**Table of density, minimum direct gap, volume per atom and formation energy for crystals of three elements**

The table lists 9 crystals of three elements. For each, it gives the density, minimum direct gap, volume per atom and formation energy. All values were calculated with rSCAN in GPAW 26.7.0.

```
crystal          structure  density (g/cm³)  minimum direct gap (eV)  volume per atom (Å³)  formation energy (eV/atom)
AgPO3                  R3m              4.5                      2.0                13.781                       -1.33
MgHgS2                P3m1              4.9                      1.2                24.406                       -0.96
AlGa5As6              P3m1              5.0                      1.1                22.905                       -0.49
AlGaTe5                I-4              5.3                      1.7                32.909                       -0.35
Ga5InAs6              P3m1              5.3                      0.4                23.780                       -0.43
ZrSeO         half-Heusler              5.9                      1.7                17.597                       -1.68
BaTiO3    cubic perovskite              6.1                      2.3                12.794                       -3.37
LuGaO3    cubic perovskite              8.8                      4.3                11.003                       -2.57
TaIrGe        half-Heusler             13.9                      2.0                17.805                       -0.69
```

The top value of the minimum direct gap belongs to LuGaO3: 4.3 eV. The bottom value belongs to Ga5InAs6: 0.4 eV. A larger volume per atom mostly goes with a smaller minimum direct gap. The link is not strict. AlGaTe5 and AlGa5As6 break this trend. AlGaTe5 has the larger volume per atom of the two, 32.909 Å³ against 22.905 Å³. Yet its minimum direct gap is larger: 1.7 eV against 1.1 eV. The mean minimum direct gap is 2.6 eV for the 4 crystals that contain oxygen. It is 1.3 eV for the remaining ones.